The following table holds the change in volume per atom and density of states near the Fermi level of 13 point defects in crystals that contain lithium. The values come from calculations in VASP with PBE.

| crystal | crystal structure | defect | change in volume (%) | DOS within 0.4 eV of the Fermi level (states/eV per atom) |
|---|---|---|---|---|
| LiTiO2 | I4_1/amd | Zr-doped, cell of 32 atoms | 2.75 | 0.31 |
| LiCoO2 | P4/mmm | 12.5% F | 2.35 | 0.67 |
| LiPdPt6 | P4/mmm | Ga-doped, cell of 32 atoms | 0.64 | 1.06 |
| LiMoN2 | Cm | 25% Ru, +2% biaxial strain in the (10-10) plane | -1.44 | 0.22 |
| LiAg2Sn | Heusler | Rh-doped, cell of 32 atoms | -1.53 | 0.28 |
| Li4In2CdPd | R3m | Au-doped, cell of 32 atoms | -1.35 | 0.34 |
| Li3Ag5 | P3m1 | 5% Zn | -0.68 | 0.31 |
| NaLiHg | P-6m2 | Ag-doped, cell of 36 atoms | -0.27 | 0.45 |
| LiMg2Pt | R-3m | 25% Pd, +2% biaxial strain in the (111) plane | 0.33 | 0.37 |
| Li4La2InTl | R-3m | Zn-doped, cell of 32 atoms | -0.55 | 0.46 |
| Li2PtSb | F-43m | Bi-doped, cell of 32 atoms | 1.26 | 0.30 |
| Li2F | CdI2 type | O-doped, cell of 27 atoms | 1.24 | 0.12 |
| Li2FeCoP2 | P-4m2 | Ni-doped, cell of 24 atoms | -3.03 | 0.31 |

The change in volume per atom and the density of states near the Fermi level appear unrelated in these data. Splitting the table gives 3 crystals that contain platinum, with a mean density of states near the Fermi level of 0.58 states/eV per atom. The other crystals average 0.35 states/eV per atom. Of all entries, Ga-doped LiPdPt6 has the highest density of states near the Fermi level (1.06 states/eV per atom) and O-doped Li2F the lowest density of states near the Fermi level (0.12 states/eV per atom).